For 13 crystals of space group C2/m I computed the Young's modulus and maximum zone-centre phonon frequency without LO shift with PET-OMAD-S. The calculations were carried out in UPET, and the table summarizes the results.

```
crystal      Young's modulus (GPa)  max. phonon at Γ, no LO shift (cm⁻¹)
Pt2IrTe6                        68                                179.57
Ca6InAu                         33                                191.30
Na6ZnGe2                        23                                263.91
Sc2Ga2InN5                     275                                649.69
Li3In2CoO6                     133                                528.69
TaAs2                          209                                264.76
Ta4MoC5                        402                                702.07
HgSn2Pb3Te6                     48                                111.88
W3Mo2Si10                      390                                427.20
Hf4TiN5                        379                                582.18
TaWSi2Ge2                      322                                341.51
BaZnPdAs2                       61                                193.96
ZrHf5N6                        384                                567.45
```

In this set, the maximum zone-centre phonon frequency without LO shift is highest for Ta4MoC5 and lowest for HgSn2Pb3Te6, at 702.07 cm⁻¹ and 111.88 cm⁻¹ respectively. The maximum zone-centre phonon frequency without LO shift and the Young's modulus broadly go together in this table. A higher maximum zone-centre phonon frequency without LO shift usually comes with a higher Young's modulus.

The trend breaks down for Sc2Ga2InN5 relative to W3Mo2Si10. Its maximum zone-centre phonon frequency without LO shift is higher, at 649.69 cm⁻¹ against 427.20 cm⁻¹, but its Young's modulus is lower, at 275 GPa against 390 GPa. With maximum zone-centre phonon frequencies without LO shift of 263.91 cm⁻¹ and 264.76 cm⁻¹, Na6ZnGe2 and TaAs2 are almost alike in this respect. Their Young's moduli, however, are distinctly different: 23 GPa and 209 GPa. Splitting the table, the 3 crystals that contain nitrogen average 599.77 cm⁻¹ in maximum zone-centre phonon frequency without LO shift, while the others average 320.49 cm⁻¹.